Crystals that contain silicon: minimum direct gaps

Here are 12 crystals that contain silicon. We calculated their minimum direct gaps with B3LYP, using VASP 6.6.1. One thing to know: the crystal structures came from an earlier relaxation with PBEsol. The mean atomic mass is just the formula, worked out. No calculation needed.

\begin{tabular}{lrr}
\hline
crystal & mean atomic mass (u) & minimum direct gap (eV) \\
\hline
Si3Ge2 (R3m) & 45.90 & 2.081 \\
HfSiC2 (P3m1) & 57.65 & 2.564 \\
Si3N4 (P6\_3/m) & 20.04 & 6.508 \\
TiSi4GeN8 (F-43m) & 24.64 & 4.939 \\
Si2GeN4 (Pm) & 26.40 & 5.619 \\
Si2Sn (P3m1) & 58.29 & 1.023 \\
Si2Ge (P3m1) & 42.93 & 2.179 \\
TiSiC2 (R3m) & 24.99 & 2.620 \\
SiPbC2 (P6\_3mc) & 64.83 & 2.157 \\
SiO2 (fluorite) & 20.03 & 4.035 \\
SiGeO4 (F-43m) & 27.45 & 6.511 \\
Si7Ge8Sn (P-4m2) & 56.02 & 1.479 \\
\hline
\end{tabular}

- For the minimum direct gap, the two ends are SiGeO4 at 6.511 eV and Si2Sn at 1.023 eV.
- The mean atomic mass and the minimum direct gap mostly pull in opposite directions. The crystals with the higher mean atomic mass tend to have the smaller minimum direct gap.
- The trend isn't perfect. Compare SiGeO4 with SiO2. Mean atomic mass: 27.45 u and 20.03 u. Minimum direct gap: 6.511 eV and 4.035 eV. So SiGeO4 has the higher mean atomic mass, but its minimum direct gap is larger.
- Put HfSiC2 and Si3Ge2 side by side as well. Mean atomic mass: 57.65 u for HfSiC2, 45.90 u for Si3Ge2. So HfSiC2 is the one with the higher mean atomic mass. Minimum direct gap: 2.564 eV for HfSiC2, 2.081 eV for Si3Ge2. Here the minimum direct gap of HfSiC2 is the larger one.